Calculated density and volume per atom for 11 crystals that contain nickel are given in the table. The calculations used PBE as implemented in the unnamed code. Unlike the other columns, the mean atomic mass is taken from the formula rather than from any calculation.

```
crystal   structure  mean atomic mass (u)  density (g/cm³)  volume per atom (Å³)
NiSb      CsCl type                    90             8.62                  17.4
Ni4Cu      P6_3/mmc                    60             8.94                  11.1
LiNi3Pd       Pm-3m                    58             4.96                  19.4
Ni2F         P4/nmm                    45             6.40                  11.8
Ca3Ni      P6_3/mmc                    45             2.12                  35.0
NiSi           Pnma                    43             5.89                  12.2
Al6Co5Ni     P4/mmm                    43             6.09                  11.7
NiSi2        P6/mmm                    38             3.09                  20.6
Ni2CuO3      I4/mmm                    38             6.71                   9.4
Al3NiSi        P4mm                    34             3.12                  17.8
NiH       rock salt                    30             7.68                   6.5
```

The highest density in the table belongs to Ni4Cu (8.94 g/cm³), and the lowest to Ca3Ni (2.12 g/cm³). Crystals with a larger volume per atom tend to have a lower density, although the trend is not strict.

This does not hold for NiSb and Al6Co5Ni. Although the volume per atom of NiSb is larger (17.4 Å³ compared with 11.7 Å³), its density is higher (8.62 g/cm³ compared with 6.09 g/cm³). Although NiSb has the larger volume per atom, it is the denser of the two. The reason is its higher mean atomic mass, 90 u compared with 43 u for Al6Co5Ni, since density is mean atomic mass over volume per atom. Ni4Cu and NiH do not follow the tendency either. For Ni4Cu the volume per atom is larger (11.1 Å³, as opposed to 6.5 Å³ for NiH), whereas its density is higher, 8.94 g/cm³ compared with 7.68 g/cm³. For Ni4Cu, the larger volume per atom is outweighed by a higher mean atomic mass, 60 u as opposed to 30 u for NiH. As density is mean atomic mass over volume per atom, this accounts for Ni4Cu being the denser crystal. The 3 crystals that contain silicon have a mean density of 4.03 g/cm³, against 6.44 g/cm³ for the others.